Calculated density, minimum direct gap and volume per atom of crystals of space group R-3m

This table collects the density, minimum direct gap and volume per atom of 11 crystals of space group R-3m. The values come from PBE+D4 calculations carried out in CP2K. Mean atomic masses are taken from the formulas, not from the calculations.

| crystal | density (g/cm³) | minimum direct gap (eV) | mean atomic mass (u) | volume per atom (Å³) |
|---|---|---|---|---|
| LiICl2 | 2.7 | 1.924 | 51 | 31.47 |
| BaMgSe2 | 4.8 | 1.970 | 80 | 27.42 |
| KBiS2 | 4.8 | 1.794 | 78 | 26.90 |
| BaCdCl2F2 | 4.0 | 2.991 | 60 | 24.99 |
| GaS | 4.0 | 1.359 | 51 | 21.16 |
| GaP | 4.1 | 1.181 | 50 | 20.32 |
| CsNaF2 | 4.0 | 5.411 | 48 | 20.18 |
| Sr2NF | 4.5 | 1.644 | 52 | 19.11 |
| MgCdS2 | 4.4 | 1.583 | 50 | 18.74 |
| RbNaF2 | 3.4 | 5.567 | 37 | 17.89 |
| SiC | 3.1 | 2.035 | 20 | 10.85 |

A larger volume per atom generally goes with a higher mean atomic mass. The trend does not hold for LiICl2 against BaCdCl2F2. Although LiICl2 has a larger volume per atom, 31.47 Å³ compared with 24.99 Å³, its mean atomic mass of 51 u is lower than the 60 u of BaCdCl2F2. Likewise, the volume per atom of GaP is larger than that of Sr2NF (20.32 Å³ against 19.11 Å³), but its mean atomic mass, at 50 u, is lower than that of Sr2NF (52 u). LiICl2 shows the largest volume per atom of the set, 31.47 Å³, and SiC the smallest, 10.85 Å³.